The minimum optical phonon frequency and elastic constant C44 of 10 crystals that contain boron were computed at the PBEsol level with GPAW. The table below collects the results.

```
crystal	min. optical phonon at Γ (cm⁻¹)	C44 (GPa)
InBSb2 (P-4m2)	36.5	37
InBSbP (R3m)	63.5	38
InBAsP (R3m)	69.9	43
In2BP3 (I-4m2)	52.5	49
LaRh3B (Pm-3m)	94.1	55
CuBTe2 (I-42d)	67.6	58
AlBAs2 (P-4m2)	115.0	72
AlB2AsP2 (I-4m2)	142.1	98
BP (wurtzite)	209.5	133
NbB2 (P6/mmm)	436.2	237
```

The calculated elastic constant C44 was highest for NbB2 (237 GPa) and lowest for InBSb2 (37 GPa). A higher minimum optical phonon frequency generally went together with a higher elastic constant C44. One exception was InBSbP: its minimum optical phonon frequency was higher than that of In2BP3 (63.5 cm⁻¹ against 52.5 cm⁻¹), yet its elastic constant C44 was lower (38 GPa against 49 GPa).